**Computed band gaps, crystals of space group I-42m that contain oxygen**

This table gives calculated band gaps of 16 crystals of space group I-42m that contain oxygen. The calculations were done with LDA in GPAW. All structures were taken from an earlier relaxation with r2SCAN. The mean atomic mass needs no calculation, since it follows from each formula.

| crystal | mean atomic mass (u) | band gap (eV) |
|---|---|---|
| ZrNb2GeO8 | 39.80 | 0.0 |
| KLaRu2O6 | 47.61 | 0.0 |
| NaLaPb2O6 | 67.23 | 0.2 |
| VCu3O4 | 38.20 | 0.2 |
| NaLaTi2O6 | 35.36 | 2.0 |
| Hf2TiSnO8 | 54.30 | 2.1 |
| LaAl2BiO6 | 49.78 | 2.5 |
| SrZrAl2O6 | 32.88 | 2.8 |
| BaZrAl2O6 | 37.85 | 2.9 |
| CaHf2PbO6 | 70.03 | 3.3 |
| ZrHf2TiO8 | 52.01 | 3.3 |
| ZrSi2GeO8 | 29.00 | 3.4 |
| BaCaZr2O6 | 45.59 | 3.6 |
| NaLaHf2O6 | 61.49 | 3.9 |
| ZrHf2GeO8 | 54.07 | 4.2 |
| ZrHf3O8 | 62.89 | 4.3 |

Knowing the mean atomic mass of a crystal in this table says little about its band gap. The mean atomic mass hardly separates VCu3O4 (38.20 u) from BaZrAl2O6 (37.85 u), while the band gap does, with 0.2 eV against 2.9 eV.